Calculated mean nearest-neighbour distance and density for 12 crystals of space group P3m1 that contain palladium are given in the table. The calculations used SevenNet-0 as implemented in SevenNet.

```
crystal       mean nearest-neighbour distance (Å)  density (g/cm³)
Co5Ni4Pd                                   2.4657              9.2
Zr3Ni2PdSi3                                2.4829              6.0
CoPd                                       2.5747             10.1
PdPtPI                                     2.5763              9.6
Al2Cu2Au3Pd2                               2.5900             11.9
Co3Pd4Sn4                                  2.6063              9.8
PdPtAsI                                    2.6632              9.8
InCuAuPd                                   2.6753             10.2
In2NiAuPd2                                 2.7115             11.5
PdPtSbI                                    2.7732             10.0
HgPd5                                      2.7991             12.3
PdPtBiI                                    2.8603             11.1
```

Of the crystals listed, PdPtBiI has the largest mean nearest-neighbour distance, at 2.8603 Å, while Co5Ni4Pd has the smallest, at 2.4657 Å. As a rule, though not without exceptions, a higher density goes together with a larger mean nearest-neighbour distance in this table. One departure from the trend: Al2Cu2Au3Pd2 has a higher density than PdPtSbI (11.9 g/cm³ versus 10.0 g/cm³), while its mean nearest-neighbour distance is smaller (2.5900 Å versus 2.7732 Å). Along PdPtPI 2.5763 Å, PdPtAsI 2.6632 Å, PdPtSbI 2.7732 Å, PdPtBiI 2.8603 Å, where a single element moves down its group, each step gives a larger mean nearest-neighbour distance.